Here we compare band gaps for 12 crystals of space group Cm. The values come from calculations with r2SCAN+rVV10, run in VASP 6.6.1. Before these calculations, the crystal structures had been relaxed with another method, PBE+D3(BJ). The formula fixes the mean atomic mass. It is not an output of the calculations.

| crystal | band gap (eV) | mean atomic mass (u) |
|---|---|---|
| In2Sb2Te5Se | 0.00 | 119.01 |
| In2TeSe | 0.55 | 109.05 |
| ZrHf2Se4S2 | 0.69 | 92.02 |
| In3Se2S | 0.83 | 89.08 |
| ReWS4 | 0.00 | 83.05 |
| ZrSnSe3S | 0.60 | 79.82 |
| SnSeS | 0.95 | 76.58 |
| ReMoS4 | 0.00 | 68.40 |
| Ga3Se2S | 1.48 | 66.53 |
| Sn4SeS7 | 1.35 | 64.85 |
| MgCdBr2Cl2 | 3.95 | 61.24 |
| Al3Se2S | 1.49 | 45.16 |

There is a tendency here. Crystals with a larger band gap mostly show a lower mean atomic mass. One exception is ZrHf2Se4S2 compared with ReMoS4. The band gap of ZrHf2Se4S2 is larger (0.69 eV against 0.00 eV). Its mean atomic mass, 92.02 u, is still higher than the 68.40 u of ReMoS4. Another case goes against the trend. Compare In2TeSe with ReWS4. For band gap, In2TeSe leads with 0.55 eV, while ReWS4 has 0.00 eV. For mean atomic mass, the order does not follow: In2TeSe has 109.05 u, ReWS4 has 83.05 u, so the value for In2TeSe is higher. Not all of these crystals may be possible to make. The calculations do not settle this, and some exist only on paper.